# Crystals that contain barium and their volume per atom, formation energy and density

We use SevenNet 0.13.0 with SevenNet-0 to calculate the volume per atom, formation energy and density of 11 crystals that contain barium. The table shows the results.

```
crystal,structure,volume per atom (Å³),formation energy (eV/atom),density (g/cm³)
BaNaHfBiO6,P4/nmm,14.834,-2.26,7.207
BaVS3,P6_3/mmc,22.456,-1.38,4.207
Ba2MgB6O12,R-3,12.024,-2.71,3.655
Ba3ZrTi2O9,Cmm2,14.173,-3.18,5.803
Ba3P,P6_3/mcm,60.969,-0.63,3.016
Ba2Au3Sb3O8,R32,17.022,-1.06,8.285
BaZrS3,Pnma,25.535,-1.82,4.223
BaZrAl2Se6,I-42m,23.867,-1.01,5.262
Ba3Cd2Sb4,C2/m,36.465,-0.82,5.686
BaCaTi4Pb2O12,Amm2,13.918,-2.76,5.818
Ba4HfO6,R-3c,19.025,-2.90,6.537
```

Most crystals follow one pattern here: the larger the volume per atom, the higher the formation energy. Ba3ZrTi2O9 does not follow this trend. Its volume per atom is larger than that of Ba2MgB6O12 (14.173 Å³ against 12.024 Å³), but its formation energy is lower (-3.18 eV/atom against -2.71 eV/atom).